This table covers 14 crystals of space group Amm2. Its columns give the density, volume per atom and minimum direct gap, computed with r2SCAN using VASP.

```
crystal	density (g/cm³)	volume per atom (Å³)	minimum direct gap (eV)
AlIn3Sb4	5.3	33.683	0.435
Al4SbAs3	3.9	24.455	1.139
AlGa2InAs4	5.0	24.159	0.820
Na4SeS	2.6	21.264	2.188
AlB3Sb4	5.4	21.032	0.216
MgCd3O4	5.6	15.865	0.720
YSc4InN6	4.5	14.309	1.447
BaHf2PbO6	9.3	14.304	4.431
SrHf2SnO6	7.8	14.014	3.817
B4SbP3	4.1	13.177	0.731
LuHfAlO5	7.4	12.971	4.106
Zr3HfO8	7.2	11.214	4.775
B4AsP2N	3.7	10.752	0.175
B4PN3	3.3	7.349	0.775
```

Now compare the minimum direct gap with the volume per atom. In this table there is no clear relation between them. In the table, AlIn3Sb4 has the largest volume per atom. That value is 33.683 Å³. At the other end sits B4PN3, with 7.349 Å³.